Shear modulus, elastic constant C44 and lattice parameter a in a set of crystals of space group P3m1 that contain selenium

The table below lists the shear modulus, elastic constant C44 and lattice parameter a of 10 crystals of space group P3m1 that contain selenium, as calculated with PET-OMAD-S+D3(BJ) in UPET.

<table>
<tr><th>crystal</th><th>shear modulus (GPa)</th><th>C44 (GPa)</th><th>a (Å)</th></tr>
<tr><td>Mg6TeSe3S2</td><td>12.44</td><td>10.9</td><td>4.14</td></tr>
<tr><td>Al4TeSeS2</td><td>19.76</td><td>11.5</td><td>3.68</td></tr>
<tr><td>Mg2ZnCdSe4</td><td>14.34</td><td>11.5</td><td>4.12</td></tr>
<tr><td>Cd4SeS3</td><td>14.54</td><td>12.1</td><td>4.12</td></tr>
<tr><td>MgZnSe2</td><td>16.43</td><td>12.3</td><td>4.03</td></tr>
<tr><td>Zn2Cd4Se3S3</td><td>18.35</td><td>15.7</td><td>4.04</td></tr>
<tr><td>MgZn2SeS2</td><td>23.21</td><td>17.2</td><td>3.88</td></tr>
<tr><td>W4Te3Se5</td><td>45.84</td><td>21.6</td><td>3.32</td></tr>
<tr><td>Zn6TeSe3S2</td><td>28.17</td><td>24.5</td><td>3.92</td></tr>
<tr><td>Mo4TeSe3S4</td><td>46.45</td><td>26.3</td><td>3.20</td></tr>
</table>

A larger lattice parameter a is usually accompanied by a lower shear modulus in this table. Not every crystal fits. Zn6TeSe3S2 has a larger lattice parameter a than Al4TeSeS2 (3.92 Å against 3.68 Å), but a higher shear modulus (28.17 GPa against 19.76 GPa). Of all the entries, Mo4TeSe3S4 shows the highest shear modulus (46.45 GPa) and Mg6TeSe3S2 the lowest (12.44 GPa).